For 11 crystals of four elements, elastic constant C11, mean nearest-neighbour distance, Debye temperature and bulk modulus were calculated with PET-OMat-S+D3(BJ) in UPET and are given in the table.

| crystal | structure | C11 (GPa) | mean nearest-neighbour distance (Å) | elastic Debye temperature (K) | bulk modulus (GPa) |
|---|---|---|---|---|---|
| YScIn2N4 | R3m | 329.32 | 2.3170 | 549 | 172.21 |
| Sr2VGaO6 | Fm-3m | 280.48 | 2.0716 | 614 | 166.36 |
| Li2WSnO6 | R3 | 239.72 | 1.9509 | 542 | 134.76 |
| LuY2Ni3Sb3 | P3m1 | 198.06 | 2.6835 | 355 | 106.41 |
| Al2BAsP2 | I-4m2 | 176.28 | 2.2221 | 519 | 99.64 |
| AlGaIn2S6 | R3 | 139.27 | 2.4184 | 310 | 81.37 |
| AlIn3Sb3As | R3m | 82.32 | 2.6411 | 213 | 47.55 |
| Mg3TeSeS | P3m1 | 65.35 | 2.5504 | 224 | 46.08 |
| Cs2NaScCl6 | Fm-3m | 44.44 | 2.7616 | 225 | 23.02 |
| Cs2NaInCl6 | Fm-3m | 42.52 | 2.7992 | 208 | 21.99 |
| Cs2NaYCl6 | Fm-3m | 40.62 | 2.8677 | 195 | 20.22 |

Every crystal held the same rank in bulk modulus as in elastic constant C11. In bulk modulus, the table spanned 20.22 GPa (Cs2NaYCl6) to 172.21 GPa (YScIn2N4). Averaged over the 3 crystals that contain sodium, the bulk modulus was 21.74 GPa. For the rest it was 106.80 GPa.